Band gaps in a set of crystals of two elements

Below are 7 crystals of two elements. Their band gaps come from HSEsol calculations carried out in VASP. The geometries come from an earlier relaxation with r2SCAN+D3(BJ). The mean atomic mass needs no calculation beyond the formula itself.

| crystal | structure | mean atomic mass (u) | band gap (eV) |
|---|---|---|---|
| SnO | P4/nmm | 67.4 | 0.320 |
| PBr5 | P4/nmm | 71.7 | 0.676 |
| PI5 | P4/nmm | 110.9 | 0.000 |
| TaSe2 | P6_3/mmc | 113.0 | 0.000 |
| RuO4 | C2/c | 33.0 | 3.486 |
| PCl5 | P4/nmm | 34.7 | 2.473 |
| SnO | Pmn2_1 | 67.4 | 1.998 |

A higher mean atomic mass tends to go with a smaller band gap in this table. PBr5 and SnO (P4/nmm) go against this tendency: PBr5 has the higher mean atomic mass (71.7 u against 67.4 u), yet its band gap, 0.676 eV, is larger than that of SnO (P4/nmm), 0.320 eV. Averaged over the 3 crystals that contain oxygen, the band gap is 1.935 eV. For the remaining crystals the mean is 0.787 eV. Along PCl5 2.473 eV, PBr5 0.676 eV, PI5 0.000 eV, where one element is replaced by the next in its group, the band gap drops step by step.